# A table of change in volume per atom and substitution energy for point defects in crystals that contain titanium

The table below lists the change in volume per atom and substitution energy of 7 point defects in crystals that contain titanium, calculated with SevenNet-0+D3(BJ) in SevenNet.

```
crystal	crystal structure	defect	change in volume (%)	substitution energy (eV)
ZrTi2Pb3O9	Pmm2	Cu-doped, cell of 30 atoms	-1.7	2.039
BaTiO3	Pmm2	F-doped, +0.8% biaxial strain in the (100) plane, cell of 40 atoms	1.0	-0.810
Sr2HfTiO6	I4/m	F-doped, cell of 30 atoms	0.9	0.180
HfTi3O8	P2	Nb-doped, cell of 24 atoms	1.9	1.736
TiSn2Se3S3	P3m1	Ga-doped, cell of 36 atoms	-0.6	-0.041
SrTiO3	cubic perovskite	N-doped, cell of 40 atoms	0.6	4.759
TiSnS4	P3m1	Sb-doped, cell of 24 atoms	-0.1	0.702
```

Knowing the substitution energy of a crystal here tells you little about its change in volume per atom.

We treat the defects as neutral and take the pure elements as the source and sink of atoms for their energies.